## Calculated surface energy and mean nearest-neighbour distance for films that contain ruthenium

Using SevenNet 0.13.0 at the SevenNet-l3i5 level, we computed the surface energy and mean nearest-neighbour distance of 7 films that contain ruthenium. The table collects these results.

\begin{tabular}{lrrrr}
\hline
crystal & crystal structure & film & surface energy (J/m²) & mean nearest-neighbour distance (Å) \\
\hline
TiRuO4(100) & Cmmm & 12.9 Å & 1.0 & 1.9272 \\
ZnRu2Ge(110) & P4/mmm & 4.2 Å & 1.4 & 2.6866 \\
ScTaFeRu(110) & P4mm & 6.6 Å & 1.7 & 2.5684 \\
HfRu(110) & CsCl type & 13.6 Å & 1.7 & 2.7579 \\
GaRu3(0001) & P6\_3/mmc & 8.7 Å & 1.9 & 2.6221 \\
NiRu(110) & P4/mmm & 10.9 Å & 2.3 & 2.5706 \\
Co2Ru(0001) & CdI2 type & 18.7 Å & 3.8 & 2.5410 \\
\hline
\end{tabular}

The mean nearest-neighbour distance is largest for HfRu(110), at 2.7579 Å, and smallest for TiRuO4(100), at 1.9272 Å. For these crystals, the surface energy and the mean nearest-neighbour distance appear to vary independently of each other.